Calculated values of band gap and electron affinity are reported here for 12 films that contain nitrogen. They were obtained with GPAW at the HSE06@PBE level. The structures employed here were taken from earlier relaxations performed with PBEsol.

| crystal | crystal structure | film | band gap (eV) | electron affinity (eV) |
|---|---|---|---|---|
| BN(10-10) | wurtzite | 4.4 Å | 5.527 | 1.0 |
| K4C4S3N4O(010) | – | 13 Å, O at the surface | 5.324 | 1.1 |
| Y2AlGaN4(010) | Cm | 8.7 Å | 2.426 | 1.9 |
| LiMgN(101) | P4_2/mmc | 5.8 Å | 2.089 | 2.0 |
| AlBN2(11-20) | P3m1 | 4.3 Å | 3.186 | 2.6 |
| Si2CN4(010) | P2_1/m | 5.5 Å | 3.834 | 3.1 |
| Mg2Be4P3N(010) | Cm | 7.0 Å | 2.124 | 3.1 |
| AlGa3In2N6(10-10) | P31m | 9.9 Å | 2.366 | 3.9 |
| B2PN(11-20) | R3m | 7.2 Å | 1.046 | 4.4 |
| GaInN2(100) | Pmn2_1 | 8.4 Å | 1.851 | 4.4 |
| InN(110) | – | 11 Å, In at the surface | 0.884 | 5.0 |
| Sn3N4(0001) | P6_3/m | 5.2 Å | 0.994 | 5.5 |

There is a general tendency for the band gap to decrease as the electron affinity increases. A comparison of Si2CN4(010) and LiMgN(101) runs against this tendency. Si2CN4(010) has the larger electron affinity of the two (3.1 eV against 2.0 eV), while its band gap (3.834 eV) is larger than that of LiMgN(101) (2.089 eV). Sn3N4(0001) shows the largest electron affinity of all entries, 5.5 eV. At the other end of the range lies BN(10-10), with 1.0 eV. Averaged over the 3 crystals that contain indium, the electron affinity is 4.4 eV. For the other crystals the average is 2.7 eV.